Calculated electron affinity, ionisation energy and minimum direct gap for films with (11-20) faces

Below are the electron affinity, ionisation energy and minimum direct gap of 13 films with (11-20) faces, each calculated with HSE06@PBE using GPAW. Structures had been relaxed with PBE prior to these runs.

| crystal | crystal structure | film | electron affinity (eV) | ionisation energy (eV) | minimum direct gap (eV) |
|---|---|---|---|---|---|
| MgZnO2(11-20) | P3m1 | 9.9 Å | 3.51 | 7.256 | 3.751 |
| AlH3(11-20) | R-3c | 6.7 Å | 3.86 | 7.199 | 3.652 |
| ZnBeSe2(11-20) | P3m1 | 7.7 Å | 2.95 | 6.562 | 3.611 |
| GaAlN2(11-20) | P3m1 | 7.9 Å | 3.29 | 6.571 | 3.284 |
| ZnCdSe2(11-20) | P3m1 | 4.2 Å | 3.44 | 6.658 | 3.219 |
| Cs3HBr2(11-20) | P-6m2 | 7.3 Å | 1.09 | 4.188 | 3.107 |
| Ba2SO(11-20) | P3m1 | 6.9 Å | 1.56 | 4.553 | 2.998 |
| Cd2TeSe(11-20) | P3m1 | 4.5 Å | 3.37 | 6.236 | 2.863 |
| AlP(11-20) | wurtzite | 11.7 Å | 3.61 | 6.230 | 2.617 |
| Cd4SeS3(11-20) | P3m1 | 10.6 Å | 4.19 | 6.525 | 2.336 |
| ZnCd2Te3(11-20) | P3m1 | 6.8 Å | 3.55 | 5.753 | 2.200 |
| Al2AsP(11-20) | R3m | 9.9 Å | 4.34 | 5.899 | 2.002 |
| MgGeN2(11-20) | P3m1 | 4.9 Å | 4.23 | 6.083 | 1.852 |

The ionisation energy and the minimum direct gap tend to rise together in this table. I note an exception in Cd4SeS3(11-20) and Cs3HBr2(11-20). The ionisation energy is 6.525 eV for Cd4SeS3(11-20) and 4.188 eV for Cs3HBr2(11-20), and the minimum direct gap is 2.336 eV and 3.107 eV, so the minimum direct gap of Cd4SeS3(11-20) is smaller. I note that GaAlN2(11-20) and Cd4SeS3(11-20) are close in ionisation energy, 6.571 eV versus 6.525 eV, yet far apart in minimum direct gap, 3.284 eV versus 2.336 eV.